I calculated the band gaps of 11 crystals of space group I2_12_12_1 with LDA, using GPAW, and the values are collected in the table below. I added the mean atomic mass for comparison, but it comes straight from the formula rather than from the calculations.

| crystal | band gap (eV) | mean atomic mass (u) |
|---|---|---|
| LiGaSeS | 2.5 | 47 |
| ZnSiAsP | 1.0 | 50 |
| AlGaAsP | 1.3 | 51 |
| GeSeS | 1.3 | 61 |
| GaAgSeS | 0.5 | 72 |
| InCuSeS | 0.0 | 72 |
| AlGaSbAs | 0.7 | 73 |
| Al3GaSb4 | 1.0 | 80 |
| GaCuTeSe | 0.2 | 85 |
| AlGaBiAs | 0.0 | 95 |
| GaAuTeSe | 0.0 | 118 |

There is a loose tendency for crystals with a larger band gap to have a lower mean atomic mass. Al3GaSb4 and GaAgSeS don't fit the trend. Although Al3GaSb4 has the larger band gap (1.0 eV versus 0.5 eV), its mean atomic mass is higher: 80 u against 72 u.

Whether all these crystals can be made is not something these calculations reveal, and some of them exist only on paper.